The band gaps of crystals that contain aluminium

In this example, VASP 6.6.1 and revTPSS were used to calculate the band gaps for 6 crystals that contain aluminium, and the results are collected in the table below. For the geometry, the structures were taken as relaxed earlier with r2SCAN. Keep in mind that the mean atomic mass needs no calculation of this kind, since the formula already fixes it.

| crystal | band gap (eV) | mean atomic mass (u) |
|---|---|---|
| AlBSbN (P3m1) | 0.00 | 43 |
| AlBPN (P3m1) | 0.00 | 21 |
| Al4AgAu3O8 (Imm2) | 0.71 | 58 |
| LiTi2AlO6 (Pmm2) | 3.10 | 23 |
| Al4Ag3AuO8 (Imm2) | 0.86 | 47 |
| Al5Ni (P4/mmm) | 0.00 | 32 |

If we average separately, the 3 crystals that contain oxygen reach a mean band gap of 1.56 eV, and the rest reach 0.00 eV. Next, look at mean atomic mass against band gap. Here the values do not follow any clear pattern. Remember that some of these crystals exist only on paper, and calculations of this kind do not show whether all of them can be made.